### Crystals of space group P-31c: band gap on the k-point mesh and maximum atomic spin moment

This entry covers 9 crystals of space group P-31c. Their band gap on the k-point mesh and maximum atomic spin moment were calculated with r2SCAN, using VASP. The crystal structures had been relaxed with PBE+U before these calculations. Zero stands for any gap under 0.1 eV. Mean atomic masses are taken from the formulas. Some of these crystals exist only on paper. The calculations do not tell which of them can be made.

\begin{tabular}{lrrr}
\hline
crystal & gap on the k-point mesh (eV) & mean atomic mass (u) & max. spin moment of an atom (μB) \\
\hline
CrCdAgF6 & 2.23 & 42.9 & 2.87 \\
VAgHgF6 & 0.35 & 52.6 & 1.84 \\
FeAgHgF6 & 1.31 & 53.1 & 4.26 \\
LiCrPbF6 & 3.11 & 42.2 & 2.87 \\
NaCaNiF6 & 1.04 & 26.2 & 2.22 \\
K2Co2B2O7 & 0.43 & 25.4 & 2.99 \\
NaMgNiF6 & 0.95 & 24.4 & 2.21 \\
NaSrNiF6 & 0.00 & 31.5 & 1.00 \\
LiNiPbF6 & 0.00 & 43.0 & 1.66 \\
\hline
\end{tabular}

The maximum atomic spin moment ranges from 1.00 μB for NaSrNiF6 to 4.26 μB for FeAgHgF6. Crystals with a larger maximum atomic spin moment mostly have a larger band gap on the k-point mesh as well. The tendency has exceptions. Compare FeAgHgF6 with LiCrPbF6. The maximum atomic spin moment of FeAgHgF6 is larger, at 4.26 μB versus 2.87 μB. Its band gap on the k-point mesh, at 1.31 eV versus 3.11 eV, is smaller all the same. K2Co2B2O7 and NaCaNiF6 form a further exception. K2Co2B2O7 has the larger maximum atomic spin moment, 2.99 μB against 2.22 μB, yet its band gap on the k-point mesh is smaller, 0.43 eV against 1.04 eV. The mean maximum atomic spin moment is 1.77 μB for the 4 crystals that contain nickel. It is 2.97 μB for the remaining ones. Along NaMgNiF6 2.21 μB, NaCaNiF6 2.22 μB, NaSrNiF6 1.00 μB, only one element changes, each time to the next one down its group. The maximum atomic spin moment goes up at some steps and down at others.